For 15 films that contain nickel, mean nearest-neighbour distance and net spin moment per atom were calculated with PBEsol, using VASP 6.6.1. The table gives the results.

| crystal | crystal structure | film | mean nearest-neighbour distance (Å) | net moment per atom (μB) |
|---|---|---|---|---|
| TiNi2Si3(111) | – | 12 Å, Ti at the surface | 2.319 | 0.0 |
| CoNi3B2(110) | Fmm2 | 5.4 Å | 2.016 | 0.1 |
| Ni2Au5Pd3(001) | – | 12 Å, Ni at the surface | 2.674 | 0.1 |
| NiMoSi(110) | half-Heusler | 9.8 Å | 2.356 | 0.3 |
| NiPd(110) | P4/mmm | 7.5 Å | 2.528 | 0.6 |
| Ni2Pd(010) | Immm | 7.0 Å | 2.468 | 0.6 |
| CoNiCu(110) | Imm2 | 10.1 Å | 2.414 | 0.8 |
| CoNi4(100) | C2/m | 10.6 Å | 2.402 | 0.9 |
| CoNi3(100) | I4/mmm | 6.9 Å | 2.389 | 0.9 |
| FeNi2Pd(100) | I4/mmm | 5.4 Å | 2.495 | 1.2 |
| Fe2Ni3(100) | C2/m | 7.1 Å | 2.395 | 1.5 |
| FeCo2Ni(100) | I-4m2 | 7.0 Å | 2.401 | 1.7 |
| MnFe2Ni3(110) | Pmmm | 8.1 Å | 2.413 | 1.8 |
| MnFeNiPd(110) | P4mm | 7.6 Å | 2.450 | 1.9 |
| Fe2Ni(10-11) | CdI2 type | 9.9 Å | 2.384 | 2.0 |

Across these crystals, net spin moment per atom does not follow mean nearest-neighbour distance in any clear way.